## Formation energy and mean nearest-neighbour distance of crystals that contain carbon

This table collects calculated formation energy and mean nearest-neighbour distance for 10 crystals that contain carbon, obtained with SCAN in VASP 6.6.1.

```
crystal	formation energy (eV/atom)	mean nearest-neighbour distance (Å)
Nb2AlC (R3m)	-0.6010	2.35
Hf8C5 (R-3m)	-0.8940	2.25
Li6TeC (P-6m2)	-0.1712	2.23
TaVWC2 (R3m)	-0.3662	2.11
Ti8C5 (R-3m)	-0.8915	2.11
Si5Ge2C3 (P3m1)	0.1458	2.09
TiVC (P4/nmm)	-0.6550	2.02
TiWC2 (P-4m2)	0.0175	2.01
Si2GeC3 (P6_3mc)	-0.0799	1.89
SiGe2C5 (I-42m)	0.4656	1.74
```

A larger mean nearest-neighbour distance mostly goes with a lower formation energy in this table. Li6TeC has a larger mean nearest-neighbour distance than TiVC, 2.23 Å against 2.02 Å. Its formation energy is nevertheless higher, -0.1712 eV/atom against -0.6550 eV/atom.

Nb2AlC and Ti8C5 also depart from the tendency. Although Nb2AlC has the larger mean nearest-neighbour distance of the two (2.35 Å against 2.11 Å), its formation energy of -0.6010 eV/atom is higher than the -0.8915 eV/atom found for Ti8C5. Averaged over the 3 crystals that contain germanium, the formation energy is 0.1772 eV/atom. The remaining crystals average -0.5088 eV/atom. The formation energy ranges from -0.8940 eV/atom for Hf8C5 to 0.4656 eV/atom for SiGe2C5. The mean nearest-neighbour distance is almost equal for TiVC and TiWC2, at 2.02 Å and 2.01 Å. Their formation energies differ clearly, at -0.6550 eV/atom and 0.0175 eV/atom.